Point defects in crystals that contain arsenic and their outward shift of the neighbours and maximum shift of a host atom

For 14 point defects in crystals that contain arsenic, the outward shift of the neighbours and maximum shift of a host atom were calculated with r2SCAN+D4, using the unnamed code, and the results are collected in the following table.

| crystal | crystal structure | defect | mean outward shift of neighbours (Å) | max. shift of a host atom (Å) |
|---|---|---|---|---|
| AlGa3AsN3 | P3m1 | Al-on-Ga antisite (site 1 of 6), cell of 48 atoms | -0.06 | 0.06 |
| Ga4In3As2P5 | Cm | As-on-Ga antisite (site 2 of 4), cell of 28 atoms | 0.12 | 0.19 |
| Cu2AgAsS4 | I-42m | S-on-As antisite, cell of 40 atoms | 0.04 | 0.11 |
| Al2GaAs2P | P3m1 | P-on-Ga antisite, cell of 24 atoms | 0.06 | 0.07 |
| Ga5As4P | Imm2 | Ga vacancy (next to 2 As and 2 P), cell of 29 atoms | -0.21 | 0.30 |
| Ga7As3P4 | R3 | Ga vacancy (site 3 of 3), cell of 41 atoms | -0.14 | 0.15 |
| InAs | zinc blende | In-on-As antisite, cell of 32 atoms | 0.10 | 0.10 |
| Ca2AsH | P4/mmm | H vacancy, cell of 31 atoms | 0.03 | 0.03 |
| In4AsPO10 | P1 | In vacancy (site 4 of 4), cell of 31 atoms | 0.10 | 0.89 |
| NaLiAsPN4 | I-4 | Li vacancy, cell of 31 atoms | 0.08 | 0.09 |
| RbAsF6 | R-3 | F vacancy, cell of 23 atoms | -0.05 | 0.19 |
| AlGa2InBiSbAs2 | Pm | Sb vacancy, cell of 31 atoms | -0.28 | 1.41 |
| MgZn2As2P4 | P-42m | As-on-Mg antisite, cell of 36 atoms | 0.00 | 0.26 |
| Ga4SbAsP2 | I-4 | Ga-on-As antisite, cell of 40 atoms | -0.01 | 0.16 |

Sorting the crystals by maximum shift of a host atom gives no recognizable order in the outward shift of the neighbours. Of the crystals in the table, 4 contain indium. Their mean maximum shift of a host atom is 0.65 Å, and that of the others 0.14 Å.